Distance to the site's neighbours, change in volume per atom, density of states near the Fermi level and substitution energy: values for titanium-doped crystals

This table collects calculated distance to the site's neighbours, change in volume per atom, density of states near the Fermi level and substitution energy for 11 titanium-doped crystals. All values come from PBE calculations carried out in VASP.

```
crystal   crystal structure                      defect  mean distance to neighbours (Å)  change in volume (%)  DOS within 0.4 eV of the Fermi level (states/eV per atom)  substitution energy (eV)
Nb                      bcc  Ti-doped, cell of 32 atoms                           2.8691                −0.194                                                      1.415                       0.0
Ta                      bcc  Ti-doped, cell of 32 atoms                           2.8737                −0.243                                                      1.343                       0.2
TaNbCN                 P3m1  Ti-doped, cell of 36 atoms                           2.2197                −0.452                                                      0.405                      −0.7
HfTaNbC3               I4mm  Ti-doped, cell of 30 atoms                           2.2411                −0.467                                                      0.309                      −0.7
HfW2            cubic Laves  Ti-doped, cell of 24 atoms                           3.1768                −0.642                                                      0.466                       0.6
ZrHfMo4               F-43m  Ti-doped, cell of 24 atoms                           3.1635                −0.724                                                      0.643                       0.6
HfIr3            Cu3Au type  Ti-doped, cell of 32 atoms                           2.7587                −0.792                                                      0.722                       0.4
Hf2Cu                I4/mmm  Ti-doped, cell of 27 atoms                           2.9852                −0.915                                                      0.605                       0.2
ScHf3              P6_3/mmc  Ti-doped, cell of 24 atoms                           3.1313                −1.136                                                      0.913                       0.1
Zr2HfN3               P-3m1  Ti-doped, cell of 24 atoms                           2.2375                −1.243                                                      0.337                       0.3
NaAg2           cubic Laves  Ti-doped, cell of 24 atoms                           3.2862                −1.809                                                      0.507                       2.1
```

A higher substitution energy generally goes with a larger distance to the site's neighbours in this table, with some exceptions. One exception is Ti-doped HfIr3: its substitution energy of 0.4 eV is higher than the 0.1 eV of Ti-doped ScHf3, but its distance to the site's neighbours, 2.7587 Å, is smaller than that of Ti-doped ScHf3, 3.1313 Å.

A further exception is found in Ti-doped Zr2HfN3 and Ti-doped Nb. Although the substitution energy of Ti-doped Zr2HfN3 is higher, at 0.3 eV compared with 0.0 eV, its distance to the site's neighbours (2.2375 Å) is smaller than that of Ti-doped Nb (2.8691 Å). Splitting the table gives a mean substitution energy of −0.5 eV for the 3 crystals that contain niobium and of 0.6 eV for all others.